**Computed gap between filled and empty levels and maximum atomic spin moment across silver-doped crystals that contain fluorine**

The following values of gap between filled and empty levels and maximum atomic spin moment were calculated for 8 silver-doped crystals that contain fluorine with PBE, using VASP.

```
crystal,crystal structure,defect,gap between filled and empty levels (eV),max. spin moment of an atom (μB)
PbF2,fluorite,"Ag-doped, cell of 24 atoms",0.000,0.23
KZnF3,cubic perovskite,"Ag-doped, cell of 40 atoms",0.000,0.47
MgSbF5,P2_1/c,"Ag-doped, cell of 28 atoms",0.325,0.53
CaF2,Pnma,"Ag-doped, cell of 24 atoms",0.504,0.55
CaCdF4,Pmmn,"Ag-doped, cell of 24 atoms",0.453,0.56
CaMgF4,Cmmm,"Ag-doped, cell of 24 atoms",0.627,0.57
Mg3ZnF8,Pmmm,"Ag-doped, cell of 36 atoms",0.041,0.59
MgF2,rutile,"Ag-doped, +1.5% biaxial strain in the (001) plane, cell of 24 atoms",0.000,0.59
```

The 3 crystals that contain calcium have a mean gap between filled and empty levels of 0.528 eV, the others one of 0.073 eV. In these data, the gap between filled and empty levels gives no clear indication of the maximum atomic spin moment.